## Comparing tellurium-doped crystals by change in volume per atom, distance to the site's neighbours and substitution energy

None of the numbers below were measured. The change in volume per atom, distance to the site's neighbours and substitution energy of these 8 tellurium-doped crystals were calculated with PET-MAD-S 1.6 in UPET.

```
crystal     crystal structure                                                                 defect  change in volume (%)  mean distance to neighbours (Å)  substitution energy (eV)
InBr                     Cmcm                                             Te-doped, cell of 24 atoms                 −1.44                            3.140                      1.29
CuCl              zinc blende                                             Te-doped, cell of 32 atoms                  2.22                            2.459                      1.27
Cu2ZnSnS4                 I-4                                             Te-doped, cell of 32 atoms                  2.36                            2.609                      0.98
Zn2Si2As3P                 C2                                             Te-doped, cell of 32 atoms                  2.56                            2.618                      0.95
HgS               zinc blende                                             Te-doped, cell of 32 atoms                  1.92                            2.788                      0.23
Ga2InAs3                   Cm  Te-doped, +0.8% biaxial strain in the (10-10) plane, cell of 24 atoms                  1.70                            2.718                      0.15
Ga2InSb3                 P3m1                                             Te-doped, cell of 24 atoms                  1.23                            2.854                     −0.05
GaIn2Sb2As               P3m1                                             Te-doped, cell of 36 atoms                  0.45                            2.847                     −0.34
```

The distance to the site's neighbours generally moves against the change in volume per atom. Crystals with a larger change in volume per atom mostly show a smaller distance to the site's neighbours, even if not all of them do. Compare Te-doped Zn2Si2As3P with Te-doped CuCl. Te-doped Zn2Si2As3P has a larger change in volume per atom, 2.56 % against 2.22 %, and still its distance to the site's neighbours, at 2.618 Å, is larger than that of Te-doped CuCl, at 2.459 Å. Te-doped Zn2Si2As3P has the largest change in volume per atom in the table, at 2.56 %, and Te-doped InBr the smallest, at −1.44 %.